Here 11 crystals that contain scandium are compared by their density, band gap, maximum zone-centre phonon frequency without LO shift and minimum optical phonon frequency, each value calculated with PBE as implemented in VASP 6.6.1.

| crystal | structure | density (g/cm³) | band gap (eV) | max. phonon at Γ, no LO shift (cm⁻¹) | min. optical phonon at Γ (cm⁻¹) |
|---|---|---|---|---|---|
| Ca2ScNbO6 | P4/mmm | 3.96 | 1.4 | 787.31 | −187.9 |
| Sc3GaN4 | P-6m2 | 4.14 | 1.2 | 629.92 | 122.4 |
| YSc3InN5 | R3m | 5.44 | 0.5 | 605.13 | 85.9 |
| ScIn3N4 | P-43m | 5.88 | 1.0 | 592.50 | 113.0 |
| Sc5InN6 | Cmmm | 4.97 | 0.4 | 567.52 | 145.3 |
| Y2ScInN4 | C2/m | 6.05 | 1.0 | 554.37 | 105.0 |
| ScAl2 | cubic Laves | 3.01 | 0.0 | 459.72 | 158.4 |
| LiSc2Pt | Heusler | 6.72 | 0.0 | 373.19 | 133.6 |
| ScNi2 | cubic Laves | 6.52 | 0.0 | 319.85 | 106.1 |
| ScNiBi | half-Heusler | 8.46 | 0.2 | 210.46 | 170.7 |
| ScIn3 | Cu3Au type | 6.91 | 0.0 | 176.44 | 85.6 |

Band gap and maximum zone-centre phonon frequency without LO shift tend to move together here, a larger band gap mostly coming with a higher maximum zone-centre phonon frequency without LO shift. Against the tendency, ScNiBi combines a larger band gap than ScAl2 (0.2 eV against 0.0 eV) with a maximum zone-centre phonon frequency without LO shift that is lower (210.46 cm⁻¹ against 459.72 cm⁻¹). Among the crystals, 5 contain nitrogen. Their mean band gap is 0.8 eV, while that of the others is 0.3 eV. Look at the sign of each phonon frequency in the table. A negative sign indicates an imaginary frequency, and this means the structure is unstable in the present form.